# Volume per atom, density and band gap of crystals that contain fluorine

We collect here the volume per atom, density and band gap of 6 crystals that contain fluorine. Each value was computed with PBE using VASP.

```
crystal   structure  volume per atom (Å³)  density (g/cm³)  band gap (eV)
BaPbF4         R-3m                19.278              6.0          4.716
CsKTl2F6      F-43m                22.528              5.1          1.952
LiAgF2         P3m1                13.425              4.7          1.669
GaF3           R-3c                12.484              4.2          4.623
CaZnF4       P4/mmm                12.426              4.0          4.114
CrF2       P4_2/mnm                12.851              3.9          0.000
```

BaPbF4 shows the highest density in the table, with 6.0 g/cm³. CrF2 lies at the other end, with 3.9 g/cm³. Where the density is higher, the volume per atom is usually larger as well. The trend does not hold for BaPbF4 relative to CsKTl2F6. The density is higher for BaPbF4 (6.0 g/cm³) than for CsKTl2F6 (5.1 g/cm³). The volume per atom of BaPbF4 (19.278 Å³) is nonetheless smaller than that of CsKTl2F6 (22.528 Å³). The density follows directly from the mean atomic mass and the volume per atom. It is their quotient. A factor of 1.6605 converts u/Å³ into g/cm³.